VASP 6.6.1 calculations at the PBEsol level were carried out for 10 crystals that contain tin, and the resulting volume per atom, density and formation energy are tabulated below.

```
crystal,structure,volume per atom (Å³),density (g/cm³),formation energy (eV/atom)
CaCo2SnO6,R32,9.80,6.3,-1.568
Cd2SiSnO6,R3,11.68,6.6,-1.790
Zn2CdGeSn2O8,C2/m,12.82,6.3,-1.395
Sc2CdSnO6,P-6m2,13.15,5.3,-2.290
Si3SnPbC3,Cm,15.28,6.1,0.568
InAu4Sn,R3,19.44,14.5,-0.105
LaZn2SnAs,P4/nmm,21.52,7.2,-0.499
Ag2Au2SnSb,Pmm2,22.11,10.6,0.006
SnPb2C,P-4m2,26.24,8.6,0.920
CdSnS2,I4/mcm,27.81,4.4,-0.037
```

The volume per atom is mostly larger where the formation energy is higher. Against this trend, the volume per atom of CaCo2SnO6 (9.80 Å³) is smaller than that of Sc2CdSnO6 (13.15 Å³), even though the formation energy of CaCo2SnO6 (−1.568 eV/atom) is higher than that of Sc2CdSnO6 (−2.290 eV/atom). The highest formation energy in the table is found for SnPb2C (0.920 eV/atom), the lowest for Sc2CdSnO6 (−2.290 eV/atom).